**Table of change in volume per atom and distance to the site's neighbours for point defects in crystals that contain niobium**

Using MACE 0.3.16 with MACE-MPA-0, the change in volume per atom and distance to the site's neighbours were calculated for 13 point defects in crystals that contain niobium. The table shows the results.

```
crystal	crystal structure	defect	change in volume (%)	mean distance to neighbours (Å)
Ba2NbFeO6	P4/mmm	4.17% Cl	6.288	2.5391
Nb2CN	Imm2	25% S	4.633	2.3980
LiNbS2	P6_3/mmc	25% Br	4.327	2.7637
TaNb3P4	C2	Pb-doped, cell of 32 atoms	2.829	2.7037
Ti2NbMoN4	P-3m1	Sb-doped, cell of 32 atoms	2.215	2.2983
TaNbN2	Pmm2	C-doped, cell of 24 atoms	0.499	2.2335
NbN	Amm2	25% Ta, −1.2% biaxial strain in the (10-10) plane	0.163	2.2124
Li2NbBiO6	R-3	W-doped, cell of 40 atoms	-0.145	1.9607
TaNbCo6	P4/mmm	Mo-doped, cell of 32 atoms	-0.568	2.5438
HfNbN2	P-6m2	25% W	-0.747	2.2084
KNbO3	R3m	14.3% Sr	-0.878	2.8391
TaNbC2	P4/mmm	25% Ti	-1.195	2.2244
ScNbCo2Sb2	R3m	Ti-doped, cell of 24 atoms	-1.245	2.8130
```

The change in volume per atom ranges from −1.245 % for Ti-doped ScNbCo2Sb2 to 6.288 % for Ba2NbFeO6 with 4.17% Cl. For these crystals, the distance to the site's neighbours does not follow the change in volume per atom in any clear way.